Refractive index and minimum direct gap of crystals that contain cadmium

Listed below are 10 crystals that contain cadmium together with their refractive index and minimum direct gap. All values were obtained from r2SCAN+D3(BJ) calculations performed in the unnamed plane-wave code.

```
crystal	structure	long-wavelength refractive index	minimum direct gap (eV)
CdCl2	R-3m	1.81	4.376
CdCl2	CdI2 type	1.81	4.376
CdCN2	R-3m	2.04	2.827
HfCdO3	R-3	2.07	3.769
Mg4CdSe4S	Imm2	2.12	2.776
CdS	P6_3mc	2.34	1.606
Cd2SiGeN4	I-4	2.38	2.099
CdTiO3	R3c	2.40	3.054
Zn4CdSe4S	Imm2	2.50	1.705
CdP2	Pna2_1	2.96	1.964
```

A larger minimum direct gap goes, for most of the crystals, with a lower refractive index. The tendency does not hold for CdTiO3 and Mg4CdSe4S. Although the minimum direct gap of CdTiO3 is larger (3.054 eV compared with 2.776 eV), its refractive index, 2.40, is higher than that of Mg4CdSe4S, 2.12. CdP2 and CdS also do not follow the tendency. The minimum direct gap of CdP2 is 1.964 eV and that of CdS is 1.606 eV, so CdP2 has the larger minimum direct gap. Its refractive index, however, is 2.96, which is higher than the 2.34 of CdS.